Below are surface energy and mean nearest-neighbour distance of 8 films that contain nickel, all computed with SevenNet-0 in SevenNet 0.13.0.

```json
[
  {"crystal": "NiAs(11-20)", "crystal structure": "NiAs type", "film": "7.3 Å", "surface energy (J/m²)": 0.733, "mean nearest-neighbour distance (Å)": 2.3585},
  {"crystal": "ZnNi(110)", "crystal structure": "P4/mmm", "film": "7.5 Å", "surface energy (J/m²)": 1.413, "mean nearest-neighbour distance (Å)": 2.4819},
  {"crystal": "CoNiSi4(11-20)", "crystal structure": "R-3m", "film": "3.7 Å", "surface energy (J/m²)": 1.071, "mean nearest-neighbour distance (Å)": 2.2850},
  {"crystal": "HfNi3(0001)", "crystal structure": "P6_3/mmc", "film": "6.4 Å", "surface energy (J/m²)": 1.757, "mean nearest-neighbour distance (Å)": 2.4933},
  {"crystal": "FeNiB(010)", "crystal structure": "Ima2", "film": "7.5 Å", "surface energy (J/m²)": 2.409, "mean nearest-neighbour distance (Å)": 2.0071},
  {"crystal": "CoNi(10-10)", "crystal structure": "R-3m", "film": "4.2 Å", "surface energy (J/m²)": 2.247, "mean nearest-neighbour distance (Å)": 2.3847},
  {"crystal": "Ni2PI(010)", "crystal structure": "Cm", "film": "3.7 Å", "surface energy (J/m²)": 0.350, "mean nearest-neighbour distance (Å)": 2.1870},
  {"crystal": "Al3NiPtRh(110)", "crystal structure": "P4mm", "film": "4.1 Å", "surface energy (J/m²)": 1.390, "mean nearest-neighbour distance (Å)": 2.4812}
]
```

The highest surface energy belongs to FeNiB(010) (2.409 J/m²), the lowest to Ni2PI(010) (0.350 J/m²). Here surface energy says little about mean nearest-neighbour distance.